We used the unnamed code with HSE06 to calculate the band gaps of 16 crystals that contain chlorine. The table shows the values. The mean atomic mass needs no calculation. It follows from the formula.

```
crystal,structure,mean atomic mass (u),band gap (eV)
CsCl,CsCl type,84,6.60
KCl,CsCl type,37,6.23
RbCl,Pm-3m,60,6.19
SrCl2,fluorite,53,6.59
RbCl,CsCl type,60,6.19
Mg2NCl,R-3m,25,3.66
TlMnCl3,cubic perovskite,73,3.62
CsPbCl3,cubic perovskite,89,2.78
LiCl,CsCl type,21,5.70
KCl,P6_3/mmc,37,6.02
BaHCl,P4/nmm,58,4.38
CsHgCl3,cubic perovskite,88,0.51
CaCl2,rutile,37,6.87
K2PdCl4,P4/mmm,47,3.17
CsCl,rock salt,84,6.13
KCl,zinc blende,37,6.00
```

The largest band gap in the table is that of CaCl2, 6.87 eV. The smallest is that of CsHgCl3, 0.51 eV. The mean atomic mass and the band gap show no clear relation in this table. Replacing one element by the next in its group does not shift the band gap in a fixed direction: KCl (CsCl type) 6.23 eV, RbCl (CsCl type) 6.19 eV, CsCl (CsCl type) 6.60 eV.